**Drude plasma energy, product of resistivity and mean free path and volume per atom of crystals that contain silver**

Using PBE as implemented in VASP 6.6.1, the Drude plasma energy, product of resistivity and mean free path and volume per atom of 10 crystals that contain silver were calculated. The results are shown below.

\begin{tabular}{lrrrr}
\hline
crystal & structure & Drude plasma energy (eV) & resistivity × mean free path (×10⁻¹⁶ Ω m²) & volume per atom (Å³) \\
\hline
Co2NiAg & P4mm & 6.0 & 7.14 & 12.6 \\
AgIr3 & Cu3Au type & 6.2 & 5.07 & 15.2 \\
Al2CuAg & Heusler & 8.1 & 7.75 & 15.2 \\
NiAg2Pt & P3m1 & 5.5 & 10.17 & 15.6 \\
AgMo3 & Cmmm & 6.4 & 8.06 & 16.2 \\
MgAlAg2 & Heusler & 7.5 & 11.61 & 17.3 \\
Li2AgSn & F-43m & 6.4 & 12.35 & 17.9 \\
Cd2AgRh & Heusler & 6.3 & 9.84 & 17.9 \\
ZrAg & P4/nmm & 4.4 & 13.21 & 20.3 \\
CaAg3 & Cu3Au type & 7.3 & 9.52 & 21.3 \\
\hline
\end{tabular}

Crystals with a larger volume per atom mostly also have a larger product of resistivity and mean free path. For CaAg3 (volume per atom 21.3 Å³, product of resistivity and mean free path 9.52 ×10⁻¹⁶ Ω m²) and MgAlAg2 (volume per atom 17.3 Å³, product of resistivity and mean free path 11.61 ×10⁻¹⁶ Ω m²), the tendency fails: the larger volume per atom belongs to CaAg3, yet its product of resistivity and mean free path is smaller. The volume per atom is largest for CaAg3 and smallest for Co2NiAg, with values of 21.3 Å³ and 12.6 Å³.